# Table of band gap and mean nearest-neighbour distance for a set of crystals that contain cadmium

Calculations with HISS in the unnamed plane-wave code have now been completed for 13 crystals that contain cadmium, and the table presents the resulting band gap and mean nearest-neighbour distance. Unlike the other columns, the mean atomic mass was not calculated but derived from the formula.

```
crystal,structure,band gap (eV),mean atomic mass (u),mean nearest-neighbour distance (Å)
CdSiP2,I-42d,2.27,50.61,2.32
ZnCd3S4,P3m1,2.82,66.36,2.46
HfCdN2,P3m1,2.95,79.73,2.17
CdSe,wurtzite,1.96,95.69,2.64
Cd2Cu,antifluorite,0.00,96.12,2.72
CdCu2GeTe4,I-42m,1.09,102.82,2.62
Cd8Cu3Pt,Pm-3m,0.00,107.08,2.73
ZnCd3Te4,P3m1,1.95,114.13,2.76
HgCdSe2,Cm,1.03,117.74,2.65
Cd8CuPt3,Pm-3m,0.00,129.01,2.75
GaCdBiTe,R3m,0.00,129.68,2.72
CdRe3Ge2,P6/mmm,0.00,136.05,2.62
Cd2Pt,antifluorite,0.00,139.97,2.77
```

- The largest mean nearest-neighbour distance in the table belongs to Cd2Pt (2.77 Å), the smallest to HfCdN2 (2.17 Å).
- A larger mean nearest-neighbour distance is, for the most part, accompanied by a smaller band gap.
- The comparison of ZnCd3Te4 with CdRe3Ge2 runs against this tendency. Although the mean nearest-neighbour distance of ZnCd3Te4 is larger, at 2.76 Å compared with 2.62 Å, its band gap of 1.95 eV is larger than the 0.00 eV of CdRe3Ge2.
- Although the mean nearest-neighbour distance of CdSe (2.64 Å) is close to that of CdRe3Ge2 (2.62 Å), their band gaps differ markedly, at 1.96 eV and 0.00 eV.